For this exercise I calculated the density of states near the Fermi level and Fermi velocity of 12 crystals that contain aluminium with PBE, running Quantum ESPRESSO, and collected the results in the table below. Unlike the other columns, the mean atomic mass needs no calculation beyond the formula.

| crystal | DOS within 0.2 eV of the Fermi level (states/eV per atom) | mean atomic mass (u) | mean Fermi velocity (×10⁵ m/s) |
|---|---|---|---|
| NbAlSiC (R3m) | 0.291 | 40.0 | 5.76 |
| AlNi (C2/m) | 0.387 | 42.8 | 4.89 |
| TiNbAl2 (I-4m2) | 0.694 | 48.7 | 3.23 |
| Al2Rh (P4/mmm) | 0.423 | 52.3 | 7.20 |
| Al2NiRh (P3m1) | 0.648 | 53.9 | 3.75 |
| Al2CuAg (Imm2) | 0.256 | 56.3 | 9.03 |
| AlMo (P4/mmm) | 0.695 | 61.5 | 6.59 |
| TiAlInCu (P4mm) | 0.566 | 63.3 | 3.26 |
| AlFe2W (Heusler) | 0.807 | 80.6 | 1.83 |
| AlCu2Au (Heusler) | 0.267 | 87.8 | 12.27 |
| TiAlWMo (F-43m) | 1.069 | 88.7 | 2.41 |
| AlOs2W (Heusler) | 0.711 | 147.8 | 3.31 |

A higher density of states near the Fermi level tends to come with a lower Fermi velocity here, although the pattern is not strict. There are exceptions, such as AlMo and TiAlInCu: AlMo has the higher density of states near the Fermi level (0.695 states/eV per atom against 0.566 states/eV per atom), yet its Fermi velocity is higher (6.59 ×10⁵ m/s against 3.26 ×10⁵ m/s). A mean Fermi velocity of 8.19 ×10⁵ m/s holds for the 3 crystals that contain copper, and one of 4.33 ×10⁵ m/s for all others.